## Computed values of density and volume per atom for crystals that contain selenium

In the following table I have gathered the density and volume per atom of 10 crystals that contain selenium, which were obtained from PBE+U calculations carried out in Quantum ESPRESSO. The mean atomic mass in the table is not a result of the calculations, since it follows directly from the chemical formula.

```
crystal         structure  mean atomic mass (u)  density (g/cm³)  volume per atom (Å³)
Pb2TeSe             P-4m2                 155.2              5.8                  44.8
HgSe          zinc blende                 139.8              7.5                  30.8
CdSe          zinc blende                  95.7              5.3                  29.8
Zn2TeSe             P-4m2                  84.3              5.3                  26.6
ZnCdSe2               R3m                  83.9              5.2                  26.7
ZnCdSeS              Pmm2                  72.2              4.8                  24.8
ZnSe          zinc blende                  72.2              5.1                  23.7
ZnSe             wurtzite                  72.2              5.1                  23.6
MgZnCd2Se2S2         Fmm2                  67.1              4.4                  25.5
Zn4SeS3             P-43m                  54.6              4.3                  21.1
```

The two ends of the range of volume per atom are Pb2TeSe, with the largest volume per atom of 44.8 Å³, and Zn4SeS3, with the smallest volume per atom of 21.1 Å³. The volume per atom and the mean atomic mass appear to be linked, since a larger volume per atom generally comes with a higher mean atomic mass in this set. An example that breaks the trend is MgZnCd2Se2S2, whose volume per atom of 25.5 Å³ is larger than the 23.7 Å³ of ZnSe (zinc blende), but whose mean atomic mass of 67.1 u is lower than the 72.2 u of ZnSe (zinc blende).